The lattice thermal conductivity at 300 K, formation energy and minimum optical phonon frequency shown below were computed for 6 crystals that contain indium using r2SCAN in the unnamed code. Unlike the other columns, the mean atomic mass is fixed by the formula and needs no calculation.

```
crystal   structure  lattice thermal conductivity at 300 K (W/(m K))  formation energy (eV/atom)  mean atomic mass (u)  min. optical phonon at Γ (cm⁻¹)
InPO4      I4_1/amd                                             7.82                     -2.2150                 34.96                           108.19
GaIn5Sb6       P3m1                                            10.19                     -0.2136                114.53                            23.41
GaIn5As6       P3m1                                            16.34                     -0.3743                 91.11                            29.33
GaIn5P6        P3m1                                            40.18                     -0.3714                 69.14                            36.34
GaIn5N6        P3m1                                            50.19                     -0.1460                 60.66                            49.01
InN        wurtzite                                           129.20                     -0.0981                 64.41                            87.01
```

In most cases, a crystal with a higher formation energy than another also has a higher lattice thermal conductivity at 300 K. Among the departures from this tendency is GaIn5Sb6. Its formation energy of -0.2136 eV/atom exceeds the -0.3743 eV/atom of GaIn5As6, whereas its lattice thermal conductivity at 300 K (10.19 W/(m K)) is lower than the 16.34 W/(m K) found for GaIn5As6. At one end of the range stands InN, with a formation energy of -0.0981 eV/atom, and at the other InPO4, with -2.2150 eV/atom.